## Ionisation energy, electron affinity and minimum direct gap of films that contain phosphorus: calculated values

Using SIESTA 5.4.2 with PBE+D3(BJ), I calculated the ionisation energy, electron affinity and minimum direct gap of 7 films that contain phosphorus, and these are the values. Before these calculations, the structures were relaxed with r2SCAN.

| crystal | crystal structure | film | ionisation energy (eV) | electron affinity (eV) | minimum direct gap (eV) |
|---|---|---|---|---|---|
| CsCd4P3(11-20) | R-3m | 4.3 Å | 3.0 | 1.7 | 1.3 |
| MgGeP2(010) | Pna2_1 | 12.2 Å | 5.3 | 3.8 | 1.7 |
| Al2AsP(11-20) | R3m | 7.9 Å | 5.4 | 4.1 | 1.6 |
| InB3Sb2P2(11-20) | R3m | 9.3 Å | 4.7 | 4.3 | 0.6 |
| In5Sb2AsP2(010) | Cm | 6.5 Å | 4.8 | 4.3 | 0.7 |
| In3AsP2(11-20) | P3m1 | 6.4 Å | 5.0 | 4.3 | 0.9 |
| Ga6Sb2AsP3(100) | C2 | 6.1 Å | 5.0 | 4.5 | 0.5 |

At the top of the range in minimum direct gap is MgGeP2(010) with 1.7 eV, at the bottom Ga6Sb2AsP3(100) with 0.5 eV. The electron affinity and the minimum direct gap tend to run against each other: a larger electron affinity mostly comes with a smaller minimum direct gap. An exception to this tendency: MgGeP2(010) has an electron affinity of 3.8 eV, above the 1.7 eV of CsCd4P3(11-20), but its minimum direct gap (1.7 eV) is larger than that of CsCd4P3(11-20) (1.3 eV).